The table lists the formation energy and net spin moment per atom of 11 crystals of space group R-3m, calculated with PBEsol in GPAW. The mean atomic mass is not a calculated result but follows directly from the chemical formula.

| crystal | formation energy (eV/atom) | net moment per atom (μB) | mean atomic mass (u) |
|---|---|---|---|
| GaCuF4 | -1.81 | 0.018 | 34.9 |
| InCuF4 | -1.84 | 0.025 | 42.4 |
| TlCuF4 | -1.48 | 0.072 | 57.3 |
| Co3Pb2S2 | -0.28 | 0.135 | 93.6 |
| K4CuP2 | -0.26 | 0.141 | 40.3 |
| Co3PtGeS2 | -0.13 | 0.373 | 72.7 |
| Co3Pb2 | 0.31 | 0.748 | 118.2 |
| ZnCoO2 | -0.94 | 0.750 | 39.1 |
| Fe2SbBr | 0.45 | 1.252 | 78.3 |
| FeAu | 0.27 | 1.436 | 126.4 |
| Fe3Co | 0.00 | 2.233 | 56.6 |

A higher formation energy tends to go with a larger net spin moment per atom, although not in every case. K4CuP2 has a higher formation energy than ZnCoO2 (-0.26 eV/atom against -0.94 eV/atom), yet its net spin moment per atom is smaller, at 0.141 μB against 0.750 μB.

Another counterexample is Co3Pb2, whose formation energy is higher than that of Fe3Co (0.31 eV/atom against 0.00 eV/atom), while its net spin moment per atom, at 0.748 μB, is smaller than the 2.233 μB of Fe3Co. Replacing one element by the heavier members of its group raises the net spin moment per atom at every step: GaCuF4 0.018 μB, InCuF4 0.025 μB, TlCuF4 0.072 μB.